### Calculated mean nearest-neighbour distance and Poisson's ratio of crystals of space group R-3 that contain oxygen

The following values of mean nearest-neighbour distance and Poisson's ratio for 6 crystals of space group R-3 that contain oxygen are calculated, not measured. The calculations used MACE-MPA-0 as implemented in MACE 0.3.16.

| crystal | mean nearest-neighbour distance (Å) | Poisson's ratio |
|---|---|---|
| ZrCoO3 | 2.068 | 0.34 |
| TaSn2BiO6 | 2.139 | 0.38 |
| Na2MgSi2O6 | 1.787 | 0.26 |
| Li2PtOsO6 | 1.943 | 0.28 |
| ScInO3 | 2.103 | 0.31 |
| Y2SnPbO6 | 2.184 | 0.32 |

Where the mean nearest-neighbour distance is larger, the Poisson's ratio is usually higher too, although the relation is not strict. ScInO3 does not follow this pattern: its mean nearest-neighbour distance is larger than that of ZrCoO3 (2.103 Å against 2.068 Å), yet its Poisson's ratio is lower (0.31 against 0.34).